## Young's modulus and bulk modulus of crystals that contain indium

The table lists the Young's modulus and bulk modulus of 14 crystals that contain indium, calculated with PBEsol in the unnamed code.

```
crystal                Young's modulus (GPa)  bulk modulus (GPa)
NaIn2 (P6_3/mmc)                       30.80               28.10
GaIn3BiAs3 (Amm2)                      54.69               49.26
AlIn2Sb3 (C222_1)                      59.98               46.25
InAs (wurtzite)                        65.92               55.58
InCuSeS (Cc)                           66.20               69.22
InCuAuSb (P3m1)                        89.26               94.59
InNiSb (half-Heusler)                  99.43               96.16
In2Rh (I4/mcm)                        110.19               93.63
Ti2In (P6_3/mmc)                      139.26              116.05
GaIn2N3 (Imm2)                        171.89              149.56
Ba2VInO6 (P4/mmm)                     205.77              140.64
Ga2InN3 (Imm2)                        215.21              167.85
Lu3InN4 (C2/m)                        298.04              183.21
Y3Sc4InN8 (Pmmm)                      315.00              189.00
```

Crystals with a higher bulk modulus tend to have a higher Young's modulus as well. GaIn3BiAs3 and AlIn2Sb3 go against this tendency. The bulk modulus of GaIn3BiAs3 is higher (49.26 GPa against 46.25 GPa), while its Young's modulus is lower: 54.69 GPa against 59.98 GPa. The 4 crystals that contain nitrogen have a mean bulk modulus of 172.41 GPa, compared with 78.95 GPa for the others. The highest bulk modulus in the table belongs to Y3Sc4InN8 (189.00 GPa), the lowest to NaIn2 (28.10 GPa).

Not all of these crystals have necessarily been made. Such calculations cannot tell which can be, and some exist only on paper.